## Computed distance to the site's neighbours and substitution energy for point defects in crystals that contain sulfur

For 13 point defects in crystals that contain sulfur, the distance to the site's neighbours and substitution energy given in the table were obtained from PBE+D3(BJ) calculations performed with VASP.

| crystal | crystal structure | defect | mean distance to neighbours (Å) | substitution energy (eV) |
|---|---|---|---|---|
| Ta2CS2 | R-3m | Bi-doped, cell of 35 atoms | 2.99 | 2.09 |
| HfSnSe3S | P3m1 | Br-doped, cell of 24 atoms | 2.88 | −0.15 |
| ZrHfS4 | C2/m | Bi-doped, cell of 36 atoms | 2.75 | 4.86 |
| SnS2 | P6_3mc | Cl-doped, cell of 24 atoms | 2.75 | −0.24 |
| NbMoSe3S | P3m1 | I-doped, cell of 24 atoms | 2.73 | 0.46 |
| Sn2TeSeS2 | P3m1 | As-doped, cell of 24 atoms | 2.70 | 0.57 |
| Hf2TeSe2S | P3m1 | Cl-doped, +1.2% biaxial strain in the (0001) plane, cell of 24 atoms | 2.70 | 0.18 |
| WMoSe3S | P3m1 | Sb-doped, cell of 36 atoms | 2.67 | 4.41 |
| Mo2Se3S | P3m1 | Cl-doped, cell of 24 atoms | 2.51 | 1.16 |
| NbWS4 | P-6m2 | Al-doped, cell of 24 atoms | 2.43 | 2.42 |
| GaInS2 | P6_3mc | Zn-doped, cell of 32 atoms | 2.37 | 0.67 |
| TaS2 | R-3m | N-doped, cell of 24 atoms | 2.02 | 0.68 |
| SiS2 | Ibam | O-doped, cell of 36 atoms | 1.68 | −2.40 |

Comparing the distance to the site's neighbours with the substitution energy, we find no clear trend in this table. While the distance to the site's neighbours hardly differs between As-doped Sn2TeSeS2 (2.70 Å) and Sb-doped WMoSe3S (2.67 Å), the substitution energy does, being 0.57 eV for the former and 4.41 eV for the latter.

The defects are neutral. Their energies refer to the exchange of atoms with the pure elements.